Every value in the table below is a calculated one: VASP was used with PBE+D3(BJ) to obtain the density and volume per atom of 6 crystals that contain hafnium.

```
crystal         structure  density (g/cm³)  volume per atom (Å³)
HfS3               P2_1/m             5.73                 19.91
HfTeSe               P3m1             8.05                 26.47
HfSi2                Cmcm             8.22                 15.81
HfO2               P2_1/m            10.14                 11.49
HfPbO3   cubic perovskite            10.23                 14.08
HfB             rock salt            11.36                 13.83
```

HfB stands out with the highest density in the table (11.36 g/cm³), while the lowest density belongs to HfS3 (5.73 g/cm³). The volume per atom runs against the density here. In most pairs of crystals, the one with the higher density has the smaller volume per atom. Not every pair follows this pattern. Compare HfTeSe and HfS3: HfTeSe has the higher density, 8.05 g/cm³ to 5.73 g/cm³, and still its volume per atom, 26.47 Å³, is larger than the 19.91 Å³ of HfS3. At first sight it may seem odd that HfTeSe is denser than HfS3 even though it has the larger volume per atom. The explanation is that its atoms are heavier on average, 128.35 u against 68.67 u, and density is the mean atomic mass divided by the volume per atom.